This memo collects calculated maximum atomic spin moment, volume per atom and effective electron mass for 9 crystals of space group R3 that contain oxygen. The calculations were run with PBE in VASP.

\begin{tabular}{lrrr}
\hline
crystal & max. spin moment of an atom (μB) & volume per atom (Å³) & electron mass (mₑ) \\
\hline
GaFeBi2O6 & 3.93 & 12.9 & 4.6 \\
Ni2PtTeO6 & 1.54 & 11.6 & 2.5 \\
HfNi2SnO6 & 1.58 & 11.5 & 2.3 \\
InFeBi2O6 & 3.93 & 14.0 & 2.2 \\
CrCuGe2O6 & 2.79 & 10.2 & 1.4 \\
InFe2BiO6 & 3.73 & 12.2 & 1.4 \\
Hf2MnZnO6 & 4.46 & 12.1 & 0.5 \\
ZrMn2SnO6 & 4.38 & 12.2 & 0.4 \\
HfMn2SnO6 & 4.39 & 12.1 & 0.3 \\
\hline
\end{tabular}

The largest effective electron mass in the table belongs to GaFeBi2O6 (4.6 mₑ), and the smallest belongs to HfMn2SnO6 (0.3 mₑ). In most cases, a larger maximum atomic spin moment goes together with a smaller effective electron mass. Comparing GaFeBi2O6 with CrCuGe2O6 shows an exception. The maximum atomic spin moment of GaFeBi2O6 is larger (3.93 μB against 2.79 μB), while its effective electron mass is larger (4.6 mₑ against 1.4 mₑ).